# Calculated maximum atomic spin moment and density of crystals that contain cobalt

For 8 crystals that contain cobalt, the maximum atomic spin moment and density were determined by calculation. The method was PBEsol and the code was VASP.

```
crystal             max. spin moment of an atom (μB)  density (g/cm³)
Co3N (P6_322)                                  0.835              8.6
Co7Ni (Pmm2)                                   1.587              9.5
GaCo3Cu4 (P3m1)                                1.611              9.1
Co3Au (Cu3Au type)                             1.683             12.8
TiCo (P-3m1)                                   1.769              6.7
Fe7Co (Im-3m)                                  2.355              8.5
Fe3Co2Ni3 (Pm)                                 2.462              9.0
FeCoAu (Pmm2)                                  2.822             13.2
```

No clear relationship between the maximum atomic spin moment and the density emerges from this table. FeCoAu shows the highest density of the set (13.2 g/cm³). At the other end lies TiCo, with 6.7 g/cm³.